Listed below are 6 sheets that contain germanium with their electron affinity and band gap. All values were computed with PBE0@PBE using GPAW. Prior to the calculations, each structure was relaxed using PBE+D3(BJ).

\begin{tabular}{lrrr}
\hline
crystal & form & electron affinity (eV) & band gap (eV) \\
\hline
GeSnS4 & 2 layers & 5.06 & 2.3 \\
Ge2AsP & single layer & 3.20 & 2.8 \\
GeP & 2 layers & 3.60 & 1.8 \\
NaGeI3 & 2 layers & 2.72 & 4.1 \\
SiGe5P6 & single layer & 3.32 & 3.0 \\
SiGeP2 & single layer & 3.27 & 3.1 \\
\hline
\end{tabular}

Where the band gap is larger, the electron affinity is mostly smaller. An exception is GeSnS4. With a larger band gap than GeP (2.3 eV and 1.8 eV), it has the larger electron affinity (5.06 eV and 3.60 eV). Of all entries, NaGeI3 has the largest band gap, at 4.1 eV. GeP has the smallest, at 1.8 eV.